### Summary of computed density of states near the Fermi level and work function for films with (11-20) faces

The table lists the density of states near the Fermi level and work function of 20 films with (11-20) faces, calculated with r2SCAN in the unnamed code. All crystal structures had been relaxed with PBEsol before these calculations.

```
crystal,crystal structure,film,DOS within 0.2 eV of the Fermi level (states/eV per atom),work function (eV)
Zr3TiW2C6(11-20),–,"9 Å, Ti at the surface",0.325,3.117
Zr2CS(11-20),P6_3/mmc,6.8 Å,0.500,3.207
Th5Sn2Pb3(11-20),–,"9 Å, Sn at the surface",0.711,3.234
LaYAl6(11-20),P-6m2,16.1 Å,0.395,3.656
HfTaC2(11-20),R-3m,9.6 Å,0.340,3.669
Y2Sc2Si3(11-20),P-6m2,9.4 Å,0.659,3.752
VMoN2(11-20),P-6m2,4.2 Å,0.586,3.873
TiV3Al2C2(11-20),P3m1,4.4 Å,0.446,3.926
TiTaC2(11-20),R-3m,6.2 Å,0.438,3.936
Cu4Ag3Pt(11-20),R3m,5.4 Å,0.354,4.313
MnFeSeS(11-20),R3m,5.2 Å,0.290,4.316
Ti2CoCuSb2(11-20),R3m,6.3 Å,0.693,4.364
CoCu(11-20),WC type,3.7 Å,0.517,4.409
TaSi3C4(11-20),P3m1,4.7 Å,0.111,4.411
In2Ni2Au(11-20),P3m1,8.6 Å,0.498,4.484
CoCuSn2(11-20),P-3m1,8.0 Å,0.720,4.494
TaWMoP3(11-20),P3m1,4.8 Å,0.427,4.569
AlCo2(11-20),P-3m1,7.9 Å,0.496,4.901
PdTe2(11-20),CdI2 type,6.1 Å,0.382,4.914
CdSnSb2(11-20),R3m,6.9 Å,0.510,4.936
```

The density of states near the Fermi level was highest for CoCuSn2(11-20) (0.720 states/eV per atom) and lowest for TaSi3C4(11-20) (0.111 states/eV per atom). In this set of crystals, the work function varied without any apparent dependence on the density of states near the Fermi level. For the 3 crystals that contain tin, the density of states near the Fermi level averaged 0.647 states/eV per atom. The other crystals averaged 0.439 states/eV per atom. The crystals Th5Sn2Pb3(11-20) and CoCuSn2(11-20) had nearly the same density of states near the Fermi level (0.711 states/eV per atom and 0.720 states/eV per atom) but clearly different values of work function (3.234 eV and 4.494 eV).